# Computed densities of states near the Fermi level of selected crystals of space group Amm2 that contain bismuth

The table lists the densities of states near the Fermi level of 12 crystals of space group Amm2 that contain bismuth, calculated with PBEsol in GPAW 26.7.0. Mean atomic mass is determined by the formula and was not computed.

| crystal | mean atomic mass (u) | DOS within 0.2 eV of the Fermi level (states/eV per atom) |
|---|---|---|
| TiAlBi2O6 | 59 | 0.37 |
| ZnSn5BiAsP2 | 100 | 0.44 |
| CuBiS2 | 84 | 0.27 |
| AlInBi2 | 140 | 0.36 |
| ZnCu5BiAsP2 | 73 | 0.41 |
| In4Bi3Sb | 151 | 0.29 |
| Mg2Bi | 86 | 0.40 |
| B4BiP3 | 43 | 0.03 |
| AuBiS2 | 118 | 0.21 |
| TiInBi2O6 | 68 | 0.33 |
| Zr2GaBi | 115 | 0.36 |
| ScTiBi2O6 | 61 | 0.32 |

Density of states near the Fermi level varies independently of mean atomic mass across the listed crystals, as far as the table shows. The density of states near the Fermi level ranges from 0.03 states/eV per atom for B4BiP3 to 0.44 states/eV per atom for ZnSn5BiAsP2. These calculations do not establish whether all of these crystals can be synthesised. Some are known only as computed structures.